Fermi velocity and density of states near the Fermi level of crystals of two elements

This table holds calculated Fermi velocity and density of states near the Fermi level for 8 crystals of two elements. The method is PBE+D4, the program CP2K. The structures were relaxed beforehand with PBE. The formula alone fixes the mean atomic mass, so it is not a result of the calculations.

```
crystal	structure	mean Fermi velocity (×10⁵ m/s)	DOS within 0.2 eV of the Fermi level (states/eV per atom)	mean atomic mass (u)
LaZn	CsCl type	4.20	1.02	102
LaSe	rock salt	8.02	0.53	109
InHg	R-3m	11.95	0.44	158
LuGa3	Cu3Au type	8.12	0.38	96
LiAg	I4_1/amd	8.86	0.32	57
Ag3Au	Cu3Au type	10.68	0.27	130
AlCu	Pmmn	8.42	0.25	45
LaBi	rock salt	6.24	0.16	174
```

InHg has the highest Fermi velocity, 11.95 ×10⁵ m/s, and LaZn the lowest, 4.20 ×10⁵ m/s. Here the density of states near the Fermi level says little about the Fermi velocity. Averaged over the 3 crystals that contain lanthanum, the Fermi velocity is 6.15 ×10⁵ m/s, against 9.61 ×10⁵ m/s for the others.